The table below lists the mean nearest-neighbour distance and band gap of 9 crystals that contain scandium, which I calculated with r2SCAN in VASP.

| crystal | mean nearest-neighbour distance (Å) | band gap (eV) |
|---|---|---|
| ScBi2S4I (P4/mmm) | 2.776 | 0.00 |
| Sc2GaInN4 (P4mm) | 2.166 | 0.74 |
| ScTaCd2O6 (P4/mmm) | 2.099 | 0.25 |
| Sc6GaTe2 (P-62m) | 2.881 | 0.00 |
| Sc3Al3Ga2N8 (P3m1) | 1.952 | 3.18 |
| Y2Sc2AlInP6 (P2/m) | 2.698 | 0.00 |
| Y3ScO6 (R-3) | 2.154 | 5.17 |
| Sc3GaN4 (Pm) | 2.067 | 1.52 |
| ScGaIn2N4 (R3m) | 2.244 | 1.68 |

Crystals with a larger mean nearest-neighbour distance tend to have a smaller band gap, although the trend is not without exceptions. This does not hold for ScGaIn2N4 and ScTaCd2O6. Although the mean nearest-neighbour distance of ScGaIn2N4 is larger (2.244 Å compared with 2.099 Å), its band gap of 1.68 eV is larger than the 0.25 eV of ScTaCd2O6. Sc2GaInN4 and Y3ScO6 have nearly the same mean nearest-neighbour distance (2.166 Å and 2.154 Å), but clearly different band gaps (0.74 eV and 5.17 eV).